### Results for crystals of space group Imm2: volume per atom, density and formation energy

The table below lists the volume per atom, density and formation energy I have calculated so far for 16 crystals of space group Imm2, using rev-vdW-DF2 in VASP 6.6.1. The column of mean atomic mass is derived from the formula of each crystal rather than calculated.

```
crystal     volume per atom (Å³)  mean atomic mass (u)  density (g/cm³)  formation energy (eV/atom)
AlPd3Pb2I2                  26.4                 126.8              8.0                       −0.33
TaMo3Te8                    25.5                 124.1              8.1                       −0.27
Ge3SnSe2S2                  22.8                  69.8              5.1                       −0.33
TaW3Se8                     20.9                 113.7              9.0                       −0.61
NbW3Se8                     20.9                 106.3              8.5                       −0.63
VW3Se8                      20.4                 102.9              8.4                       −0.58
WMo3Se2S6                   18.6                  68.5              6.1                       −0.92
NbW3S8                      18.2                  75.1              6.9                       −1.03
Ta2AsP                      16.6                 116.9             11.7                       −0.74
AlB3P4                      16.4                  22.9              2.3                        0.08
Si4Ge2PbC3                  16.3                  50.1              5.1                        0.26
B2SbN                       14.8                  39.3              4.4                        0.59
HfSi4Ge2C3                  14.7                  47.2              5.3                        0.10
B4P3N                       14.4                  18.8              2.2                       −0.17
TaSi2C3                     11.6                  45.5              6.5                        0.28
TiSi2C3                     11.3                  23.3              3.4                        0.21
```

Broadly, a crystal with a larger volume per atom also has a higher mean atomic mass in these results. I note an exception in Ge3SnSe2S2 compared with Ta2AsP: its volume per atom is larger (22.8 Å³ versus 16.6 Å³), while its mean atomic mass is lower (69.8 u versus 116.9 u). The same kind of exception appears for AlB3P4 and HfSi4Ge2C3. With 16.4 Å³, the volume per atom of AlB3P4 is larger than the 14.7 Å³ of HfSi4Ge2C3, yet the mean atomic mass of AlB3P4, 22.9 u, is lower than that of HfSi4Ge2C3, 47.2 u. AlPd3Pb2I2 comes out with the largest volume per atom in the table, 26.4 Å³, while the smallest volume per atom, 11.3 Å³, belongs to TiSi2C3. Some of these crystals exist only on paper, and calculations of this kind cannot show whether each of them can be made.